In the table, 7 films that contain sulfur are given with their ionisation energy, minimum direct gap and electron affinity, which were obtained from r2SCAN calculations in VASP. The crystal structures had been relaxed with PBEsol before these calculations.

| crystal | crystal structure | film | ionisation energy (eV) | minimum direct gap (eV) | electron affinity (eV) |
|---|---|---|---|---|---|
| Zn3Cd2SeS4(11-20) | R3m | 7.9 Å | 6.21 | 2.391 | 3.8 |
| AgGaS2(110) | I-42d | 4.0 Å | 6.49 | 3.093 | 3.6 |
| ZrTiS4(010) | P2_1/m | 7.3 Å | 6.23 | 1.276 | 5.1 |
| Sn2TeS(010) | Cm | 6.4 Å | 4.32 | 0.292 | 4.1 |
| CaS(001) | rock salt | 8.5 Å | 5.03 | 2.929 | 2.1 |
| Ca2ZrSnS6(010) | P2_1/c | 3.5 Å | 5.59 | 1.369 | 4.4 |
| MgCdS2(11-20) | – | 8 Å, S at the surface | 6.57 | 2.936 | 3.6 |

A tendency can be seen for the electron affinity to be smaller in crystals whose minimum direct gap is larger. An exception is found for AgGaS2(110) and CaS(001): the minimum direct gap of AgGaS2(110) is larger (3.093 eV against 2.929 eV), yet its electron affinity is larger (3.6 eV against 2.1 eV). CaS(001) and MgCdS2(11-20) are almost alike in minimum direct gap (2.929 eV, 2.936 eV) but clearly apart in electron affinity (2.1 eV, 3.6 eV).